# A look at point defects in crystals that contain barium through their maximum gap near the Fermi level, maximum shift of a host atom and outward shift of the neighbours

For 10 point defects in crystals that contain barium, we calculated the maximum gap near the Fermi level, maximum shift of a host atom and outward shift of the neighbours with PBEsol, using VASP. The results are collected in the table that follows.

\begin{tabular}{lrrrrr}
\hline
crystal & crystal structure & defect & max. gap near the Fermi level (eV) & max. shift of a host atom (Å) & mean outward shift of neighbours (Å) \\
\hline
BaSrCl4 & P4/mmm & Ba vacancy, cell of 23 atoms & 4.938 & 0.1 & 0.039 \\
BaCaW2O8 & I-4 & Ca-on-W antisite (site 2 of 2), cell of 24 atoms & 3.274 & 1.0 & 0.482 \\
Ba3Si6N4O9 & P3 & N vacancy (site 1 of 2), cell of 43 atoms & 3.017 & 0.1 & -0.094 \\
BaO2 & Immm & O vacancy, −1.6\% biaxial strain in the (100) plane, cell of 23 atoms & 2.197 & 0.5 & -0.494 \\
BaLi2Ta2O7 & I4/mmm & Li vacancy, cell of 23 atoms & 2.162 & 0.1 & 0.105 \\
BaSrTiO4 & I4mm & Ba vacancy, cell of 34 atoms & 1.954 & 0.1 & 0.089 \\
Ba2ZrSnO6 & I4/m & Zr-on-Ba antisite, cell of 30 atoms & 1.645 & 1.7 & -0.135 \\
BaB2S4 & Cc & B vacancy (3-fold site), cell of 27 atoms & 1.258 & 1.1 & -0.211 \\
BaSn2PbO6 & Amm2 & Sn vacancy, cell of 29 atoms & 1.192 & 0.8 & 0.156 \\
BaMnO3 & P6\_3mc & Mn vacancy, cell of 29 atoms & 0.441 & 0.3 & 0.192 \\
\hline
\end{tabular}

No crystal here exceeds the Ca-on-W antisite in BaCaW2O8 in outward shift of the neighbours, which reaches 0.482 Å, and none falls below the O vacancy in BaO2, at −0.494 Å. There is no evident pattern connecting the maximum shift of a host atom with the outward shift of the neighbours among these crystals.